Calculated density of states near the Fermi level and lattice parameter a for crystals of the NiAs type

The table lists the density of states near the Fermi level and lattice parameter a of 17 crystals of the NiAs type. All values were calculated with rev-vdW-DF2 in CP2K 2026.2.

| crystal | DOS within 0.2 eV of the Fermi level (states/eV per atom) | a (Å) |
|---|---|---|
| ZnSe | 0.18 | 3.8121 |
| HfC | 0.22 | 3.2356 |
| ZrN | 0.27 | 3.2006 |
| GaSe | 0.30 | 3.8332 |
| AlAg | 0.30 | 2.9654 |
| NbN | 0.31 | 2.9380 |
| HfN | 0.33 | 3.1303 |
| AuSn | 0.34 | 4.4479 |
| PtSn | 0.40 | 4.2229 |
| PtBi | 0.49 | 4.4662 |
| InSn | 0.52 | 4.6720 |
| PtPb | 0.52 | 4.4234 |
| HfP | 0.52 | 3.6332 |
| PdPb | 0.54 | 4.3843 |
| AlRu | 0.70 | 2.8623 |
| AlRh | 0.71 | 2.8912 |
| IrPb | 0.89 | 4.2919 |

The lattice parameter a is largest for InSn and smallest for AlRu. The values are 4.6720 Å and 2.8623 Å. Knowing the density of states near the Fermi level of a crystal here does not help predict its lattice parameter a. For the 3 crystals that contain aluminium, the lattice parameter a averages 2.9063 Å. For the remaining crystals it averages 3.9065 Å.